**Table of distance to the site's neighbours, gap between filled and empty levels and substitution energy for vanadium-doped crystals**

Listed here are 11 vanadium-doped crystals together with their distance to the site's neighbours, gap between filled and empty levels and substitution energy, as calculated in the unnamed plane-wave code at the PBE level.

| crystal | crystal structure | defect | mean distance to neighbours (Å) | gap between filled and empty levels (eV) | substitution energy (eV) |
|---|---|---|---|---|---|
| Pt4Se7S | – | V-doped, sheet, cell of 24 atoms | 2.54 | 0.6 | -0.37 |
| WS2 | – | V-doped, sheet, cell of 36 atoms | 2.37 | 0.0 | 0.04 |
| HfSnO4 | I4_1/amd | V-doped, cell of 24 atoms | 2.20 | 0.3 | 4.91 |
| ZrHfTi2O8 | Pmm2 | V-doped, cell of 24 atoms | 1.96 | 0.1 | 2.47 |
| GeSnO4 | Cmmm | V-doped, cell of 24 atoms | 1.96 | 0.4 | -2.32 |
| BaSr2Ti3O9 | P-3m1 | V-doped, cell of 45 atoms | 1.94 | 0.0 | 2.26 |
| Ba4Ti2PtO10 | Cmce | V-doped, cell of 34 atoms | 1.92 | 0.3 | 2.14 |
| GeO2 | C2/m | V-doped, cell of 36 atoms | 1.89 | 0.0 | -2.75 |
| Si2GeN4 | Cc | V-doped, cell of 28 atoms | 1.87 | 0.4 | 1.40 |
| Zr3HfO8 | Pmm2 | V-doped, cell of 48 atoms | 1.85 | 0.4 | 3.71 |
| WMoO6 | P4mm | V-doped, cell of 32 atoms | 1.83 | 0.0 | 0.67 |

The gap between filled and empty levels and the distance to the site's neighbours do not appear to be related in any consistent way here.